Using UPET at the PET-OMat-S level, we calculated the elastic constant C33, density, bulk modulus and elastic constant C11 of 7 crystals of three elements. The table summarizes the results.

| crystal | C33 (GPa) | density (g/cm³) | bulk modulus (GPa) | C11 (GPa) |
|---|---|---|---|---|
| Ta5W2C7 (R-3m) | 513.61 | 14.600 | 323.1 | 539.55 |
| HfCuN2 (I4_1/amd) | 156.08 | 9.687 | 177.4 | 401.59 |
| MgIn3Pt2 (R3m) | 111.03 | 9.473 | 84.1 | 111.86 |
| ScIn3B3 (R3m) | 134.92 | 4.726 | 57.6 | 123.43 |
| Zn3TeS2 (I-4m2) | 78.48 | 4.642 | 56.8 | 104.74 |
| Si3SnC4 (P3m1) | 443.21 | 4.378 | 174.6 | 366.30 |
| Al5Sb4As (R3m) | 104.52 | 4.010 | 51.2 | 94.52 |

The highest density belongs to Ta5W2C7 (14.600 g/cm³), the lowest to Al5Sb4As (4.010 g/cm³). In most cases, the bulk modulus is higher where the density is higher. ScIn3B3 departs from this trend: its density of 4.726 g/cm³ exceeds the 4.378 g/cm³ of Si3SnC4, yet its bulk modulus of 57.6 GPa is lower than the 174.6 GPa of Si3SnC4.